Computed data for point defects in crystals that contain phosphorus: outward shift of the neighbours, maximum shift of a host atom and maximum gap near the Fermi level

The table lists the calculated outward shift of the neighbours, maximum shift of a host atom and maximum gap near the Fermi level of 16 point defects in crystals that contain phosphorus, obtained with PBEsol in GPAW.

| crystal | crystal structure | defect | mean outward shift of neighbours (Å) | max. shift of a host atom (Å) | max. gap near the Fermi level (eV) |
|---|---|---|---|---|---|
| GaAlP2 | P-4m2 | P-on-Ga antisite, cell of 32 atoms | 0.017 | 0.02 | 0.617 |
| Ga2AsP | R3m | As-on-P antisite, cell of 28 atoms | 0.061 | 0.06 | 0.887 |
| AlInAsP | Cc | As-on-P antisite, cell of 32 atoms | 0.061 | 0.07 | 1.196 |
| PtP2 | Pa-3 | Pt vacancy, cell of 23 atoms | −0.093 | 0.10 | 0.248 |
| GaP | R-3m | Ga-on-P antisite, cell of 28 atoms | 0.077 | 0.10 | 0.363 |
| BP | zinc blende | B-on-P antisite, cell of 54 atoms | −0.135 | 0.14 | 0.941 |
| FePS3 | – | Fe vacancy, sheet, cell of 29 atoms | 0.147 | 0.19 | 0.368 |
| CaZn2P2 | P-3m1 | Ca-on-Zn antisite, cell of 30 atoms | 0.177 | 0.19 | 0.824 |
| AlInP2 | R3m | P-on-In antisite, cell of 28 atoms | −0.097 | 0.23 | 0.834 |
| Al4As3P | Amm2 | Al vacancy (next to 3 As and 1 P), cell of 31 atoms | −0.158 | 0.29 | 0.896 |
| Na3AlP2 | Ibam | Na vacancy (6-fold site), cell of 23 atoms | 0.068 | 0.44 | 1.490 |
| AlBP2 | P3m1 | B-on-Al antisite (site 1 of 3), cell of 48 atoms | −0.264 | 0.45 | 0.332 |
| Na6AsPSe8 | P-4 | Na vacancy (site 3 of 4), cell of 31 atoms | −0.010 | 0.47 | 0.617 |
| In2AsP | R3m | As vacancy, cell of 27 atoms | −0.255 | 0.49 | 0.839 |
| Al2AsP | P3m1 | P vacancy, cell of 35 atoms | −0.223 | 0.56 | 0.587 |
| In5As2P3 | Cm | P vacancy (site 1 of 3), cell of 29 atoms | −0.213 | 0.78 | 0.398 |

Across the table, the outward shift of the neighbours gives no clear indication of the maximum gap near the Fermi level. The maximum gap near the Fermi level is largest for the Na vacancy in Na3AlP2 (1.490 eV) and smallest for the Pt vacancy in PtP2 (0.248 eV).